**How crystals of three elements compare in density of states near the Fermi level, mean nearest-neighbour distance and density**

The density of states near the Fermi level, mean nearest-neighbour distance and density shown for these 16 crystals of three elements are calculated values, obtained with optB88-vdW in VASP 6.6.1.

| crystal | DOS within 0.2 eV of the Fermi level (states/eV per atom) | mean nearest-neighbour distance (Å) | density (g/cm³) |
|---|---|---|---|
| PdPtGe2 (Pmc2_1) | 0.28 | 2.52 | 10.91 |
| TaVN2 (P4/mmm) | 0.68 | 2.15 | 10.79 |
| GaRh5P (P4/mmm) | 0.79 | 2.49 | 10.21 |
| GaBiN2 (R-3m) | 0.07 | 2.30 | 9.54 |
| ZrMo3N4 (P-6m2) | 0.48 | 2.17 | 8.49 |
| HfTi2N3 (I4/mmm) | 0.38 | 2.11 | 8.40 |
| In3Ni2Ag (Cmmm) | 0.51 | 2.68 | 8.17 |
| NbBiCl (P3m1) | 0.60 | 2.72 | 7.84 |
| Al3NiRu2 (P4/mmm) | 0.57 | 2.56 | 7.23 |
| ZrVC2 (R-3m) | 0.47 | 2.19 | 6.29 |
| BSbN2 (P-6m2) | 0.47 | 1.99 | 5.31 |
| Co2NiSi6 (P-3m1) | 0.24 | 2.31 | 4.88 |
| BaCd2S3 (Cmmm) | 0.09 | 2.67 | 4.53 |
| NbSnS4 (P-6m2) | 0.67 | 2.57 | 4.41 |
| V2NiSi6 (Immm) | 0.51 | 2.41 | 4.19 |
| ScGaP2 (R-3m) | 0.31 | 2.62 | 4.01 |

The highest density of states near the Fermi level in the table belongs to GaRh5P, at 0.79 states/eV per atom, and the lowest density of states near the Fermi level to GaBiN2, at 0.07 states/eV per atom. There is no obvious trend linking density of states near the Fermi level to density among these crystals. Similar densities of states near the Fermi level, 0.68 states/eV per atom for TaVN2 and 0.67 states/eV per atom for NbSnS4, go here with clearly different densities, 10.79 g/cm³ and 4.41 g/cm³.